### Crystals of two elements: net spin moments per atom

Below are the net spin moments per atom of 19 crystals of two elements. The calculations used LDA as implemented in CP2K 2026.2. The crystal structures were relaxed with PBEsol before these calculations. No calculation is needed for the mean atomic mass, since the formula determines it.

```json
[
  {"crystal": "CrPb2", "structure": "P6_422", "net moment per atom (μB)": 1.362, "mean atomic mass (u)": 155.47},
  {"crystal": "CrSn2", "structure": "P6_422", "net moment per atom (μB)": 0.876, "mean atomic mass (u)": 96.47},
  {"crystal": "Cr2Se3", "structure": "R-3", "net moment per atom (μB)": 0.002, "mean atomic mass (u)": 68.18},
  {"crystal": "VGa3", "structure": "Pm-3n", "net moment per atom (μB)": 0.000, "mean atomic mass (u)": 65.03},
  {"crystal": "VSe", "structure": "Cmcm", "net moment per atom (μB)": 0.000, "mean atomic mass (u)": 64.96},
  {"crystal": "Fe3Ge2", "structure": "P-6m2", "net moment per atom (μB)": 1.138, "mean atomic mass (u)": 62.56},
  {"crystal": "Fe3Ge", "structure": "Cu3Au type", "net moment per atom (μB)": 1.617, "mean atomic mass (u)": 60.04},
  {"crystal": "TiZn2", "structure": "cubic Laves", "net moment per atom (μB)": 0.305, "mean atomic mass (u)": 59.54},
  {"crystal": "FeNi3", "structure": "R-3m", "net moment per atom (μB)": 1.114, "mean atomic mass (u)": 57.98},
  {"crystal": "Fe3Ni", "structure": "C2/m", "net moment per atom (μB)": 2.014, "mean atomic mass (u)": 56.56},
  {"crystal": "Fe4Co", "structure": "I4/mmm", "net moment per atom (μB)": 2.358, "mean atomic mass (u)": 56.46},
  {"crystal": "MnFe", "structure": "CsCl type", "net moment per atom (μB)": 1.603, "mean atomic mass (u)": 55.39},
  {"crystal": "Co3Si2", "structure": "P-6m2", "net moment per atom (μB)": 0.294, "mean atomic mass (u)": 46.59},
  {"crystal": "MnP", "structure": "Pnma", "net moment per atom (μB)": 0.676, "mean atomic mass (u)": 42.96},
  {"crystal": "Co2B", "structure": "I4/mcm", "net moment per atom (μB)": 0.674, "mean atomic mass (u)": 42.89},
  {"crystal": "TiCl2", "structure": "fluorite", "net moment per atom (μB)": 0.667, "mean atomic mass (u)": 39.59},
  {"crystal": "CrS2", "structure": "Fd-3m", "net moment per atom (μB)": 0.675, "mean atomic mass (u)": 38.71},
  {"crystal": "CoO", "structure": "R-3m", "net moment per atom (μB)": 0.000, "mean atomic mass (u)": 37.47},
  {"crystal": "VO2", "structure": "rutile", "net moment per atom (μB)": 0.322, "mean atomic mass (u)": 27.65}
]
```

For the 6 entries that contain iron, the mean net spin moment per atom comes to 1.641 μB. The other entries average 0.450 μB. Sorting the rows by net spin moment per atom leaves the mean atomic mass without any recognisable pattern.